For 12 films that contain oxygen, we collect here the minimum direct gap and electron affinity as calculated with HSE06 using the unnamed code.

```
crystal         crystal structure    film  minimum direct gap (eV)  electron affinity (eV)
SrO2(100)                    Cmcm  12.9 Å                    3.989                   1.110
Sr2TiO4(100)               I4/mmm   9.7 Å                    3.719                   1.456
CuScO2(11-20)                R-3m   6.4 Å                    3.649                   1.529
SrNiO3(10-10)              P6_3mc  13.9 Å                    3.339                   2.296
AlCuO2(10-10)            P6_3/mmc   9.9 Å                    3.668                   2.641
HfO2(010)                    Pnma   8.2 Å                    5.653                   2.740
Bi2SO2(001)                  Pnnm   7.6 Å                    2.556                   2.960
MgTiO3(11-20)                 R3c   7.6 Å                    4.835                   3.250
SnPb3O6(11-20)                R-3   5.9 Å                    2.589                   3.305
AlAgO2(10-10)            P6_3/mmc   7.5 Å                    3.634                   3.376
TeO2(100)              P2_12_12_1  10.7 Å                    4.059                   3.460
ScVO4(001)                 I4_1/a  13.2 Å                    4.100                   4.818
```

The largest electron affinity in the table belongs to ScVO4(001) (4.818 eV), and the smallest to SrO2(100) (1.110 eV). Within this table, the electron affinity and the minimum direct gap show no clear relation to each other. The mean electron affinity is 1.621 eV among the 3 crystals that contain strontium and 3.120 eV among the rest.